Computed defect formation energy and gap between filled and empty levels for sulfur interstitials in crystals that contain sulfur

For 19 sulfur interstitials in crystals that contain sulfur, the defect formation energy and gap between filled and empty levels were calculated in GPAW with PBE, and the table collects the results.

```
crystal     crystal structure                                                                       defect  defect formation energy (eV)  gap between filled and empty levels (eV)
Zn2TeS                    R3m                                             S interstitial, cell of 29 atoms                           1.0                                     0.737
Mg2SnPb3S6               P3m1                                             S interstitial, cell of 37 atoms                           1.0                                     0.026
ZnCd2Se2S                Imm2                                             S interstitial, cell of 31 atoms                           1.1                                     0.699
Zn4TeSe2S                P3m1                                             S interstitial, cell of 33 atoms                           1.4                                     0.457
TaCu3S4                 P-43m                                             S interstitial, cell of 33 atoms                           1.4                                     1.426
PbSnS2                   R-3m                                             S interstitial, cell of 29 atoms                           1.4                                     0.087
CdS                     I-4m2    S interstitial, −0.5% biaxial strain in the (001) plane, cell of 33 atoms                           1.5                                     0.651
KLuS2                    R-3m                                             S interstitial, cell of 29 atoms                           1.6                                     2.422
CdZnS2                 P6_3mc                                             S interstitial, cell of 33 atoms                           1.6                                     0.867
Ge3TeSeS                   Cm  S interstitial, −1.5% biaxial strain in the (11-20) plane, cell of 25 atoms                           1.7                                     0.291
NaLuS2                   R-3m                                             S interstitial, cell of 29 atoms                           1.8                                     2.276
GaInCu2S4                 I-4                                             S interstitial, cell of 33 atoms                           2.0                                     0.400
Au2S                    Pn-3m                                             S interstitial, cell of 25 atoms                           2.4                                     0.000
MnS                     I-4m2                                             S interstitial, cell of 33 atoms                           2.7                                     0.000
CoSbS                   P2_13                                             S interstitial, cell of 25 atoms                           3.5                                     0.000
RuGeS                  Pmn2_1                                             S interstitial, cell of 25 atoms                           3.9                                     0.047
ZnS                    P6_3mc                                             S interstitial, cell of 37 atoms                           4.0                                     1.601
Na2S             antifluorite                                             S interstitial, cell of 49 atoms                           4.1                                     2.030
Li2S                     Immm    S interstitial, +3.6% biaxial strain in the (110) plane, cell of 25 atoms                           5.6                                     2.158
```

The values showed no evident connection between gap between filled and empty levels and defect formation energy.

Defect energies were for neutral defects, with atoms exchanged with the pure elements.